The band gap on the k-point mesh and formation energy in this table belong to 13 crystals that contain oxygen and result from calculations with PBE+U in VASP. Zero stands for any gap under 0.1 eV.

| crystal | structure | gap on the k-point mesh (eV) | formation energy (eV/atom) |
|---|---|---|---|
| BaYMn2O5 | P4/nmm | 0.0 | −2.82 |
| NaTi6Cr2O13 | R-3 | 0.0 | −3.00 |
| Mn3PbO7 | P2_1/m | 0.0 | −1.72 |
| Cr2Tl3SbO6 | C2/m | 0.0 | −1.59 |
| Rb2CrW5O18 | Cmmm | 0.2 | −2.22 |
| Sr4FeMoO8 | Cmmm | 0.4 | −2.73 |
| Ni2Sn3O8 | C2 | 0.6 | −1.64 |
| LaCo7O12 | Im-3 | 0.8 | −1.60 |
| V4InTlO9 | C2/m | 1.1 | −2.17 |
| VFePbO5 | C2/m | 2.0 | −1.92 |
| Fe3OF5 | C2/m | 2.0 | −2.43 |
| NaCrS2O8 | C2/m | 2.7 | −2.09 |
| K3TmV2O8 | P-3m1 | 3.4 | −2.75 |

The formation energy ranges from −3.00 eV/atom for NaTi6Cr2O13 up to −1.59 eV/atom for Cr2Tl3SbO6. Knowing the formation energy of a crystal here tells you little about its band gap on the k-point mesh. Sr4FeMoO8 and K3TmV2O8 have nearly the same formation energy (−2.73 eV/atom and −2.75 eV/atom) but clearly different band gaps on the k-point mesh: 0.4 eV and 3.4 eV.